### Crystals that contain tin: mean nearest-neighbour distances

Here we look at 9 crystals that contain tin. Their mean nearest-neighbour distances were calculated with rigid-ion Morse in LAMMPS 22 Jul 2025 and are given in the table. The mean atomic mass simply follows from each formula and does not come from the calculations.

| crystal | structure | mean nearest-neighbour distance (Å) | mean atomic mass (u) |
|---|---|---|---|
| SnO2 | Pbca | 2.0221 | 50 |
| ZrSnO4 | I4_1/amd | 1.9235 | 46 |
| ZrSnO4 | Pnc2 | 2.0438 | 46 |
| CaSn2O5 | Cmcm | 2.0412 | 45 |
| SrSc2SnO6 | R32 | 2.0556 | 39 |
| SnSiO4 | I4_1/amd | 1.6780 | 35 |
| Si2GeSnO8 | P1 | 1.6527 | 31 |
| Si3SnO8 | R3m | 1.6296 | 28 |
| Si3SnO8 | C2/m | 1.8104 | 28 |

Crystals with a higher mean atomic mass mostly have a larger mean nearest-neighbour distance as well. SnO2 and SrSc2SnO6 go against this. Although SnO2 has the higher mean atomic mass of the two, 50 u against 39 u, its mean nearest-neighbour distance is smaller, 2.0221 Å against 2.0556 Å.